The table below lists the defect formation energy and maximum shift of a host atom of 13 hydrogen interstitials, calculated with PET-OMAD-S in UPET.

```
crystal     crystal structure                                                                     defect  defect formation energy (eV)  max. shift of a host atom (Å)
Mg3TeC                  Pm-3m                                           H interstitial, cell of 36 atoms                         -0.03                          0.211
AlInO3                    R32                                           H interstitial, cell of 41 atoms                          0.84                          0.203
Y5Pb3                P6_3/mcm                                           H interstitial, cell of 33 atoms                         -0.74                          0.016
Na2H                CdI2 type                                           H interstitial, cell of 28 atoms                         -0.04                          0.062
YIr2              cubic Laves                                           H interstitial, cell of 25 atoms                          0.11                          0.102
Ti5Ge3               P6_3/mcm                                           H interstitial, cell of 33 atoms                         -0.81                          0.026
Y8SbAs3Te4               R-3m                                           H interstitial, cell of 33 atoms                         -0.03                          0.145
Hf2Cu                  I4/mmm  H interstitial, −0.8% biaxial strain in the (001) plane, cell of 28 atoms                         -0.54                          0.146
TiO2                 P4_2/mnm                                           H interstitial, cell of 25 atoms                          0.10                          0.257
SiGe2Pb                    Cm                                           H interstitial, cell of 33 atoms                          0.81                          0.563
CaAu2Ge2               I4/mmm                                           H interstitial, cell of 26 atoms                          0.50                          0.438
YSc3InN5                  R3m                                           H interstitial, cell of 31 atoms                          0.68                          0.152
TiMo8                  I4/mmm                                           H interstitial, cell of 28 atoms                         -0.08                          0.079
```

Among the entries, the H interstitial in SiGe2Pb has the largest maximum shift of a host atom, at 0.563 Å, and the H interstitial in Y5Pb3 has the smallest maximum shift of a host atom, at 0.016 Å. In general, the defect formation energy is higher where the maximum shift of a host atom is larger. A counterexample is provided by the H interstitial in TiO2 and the H interstitial in YSc3InN5. The former has the larger maximum shift of a host atom, 0.257 Å as opposed to 0.152 Å, but the lower defect formation energy, 0.10 eV as opposed to 0.68 eV. The H interstitial in CaAu2Ge2 and the H interstitial in AlInO3 also depart from the tendency. The maximum shift of a host atom of the H interstitial in CaAu2Ge2 is larger (0.438 Å compared with 0.203 Å), but its defect formation energy is lower, at 0.50 eV against 0.84 eV for the H interstitial in AlInO3. All defects considered are neutral. Their energies refer to atoms exchanged with the pure elements.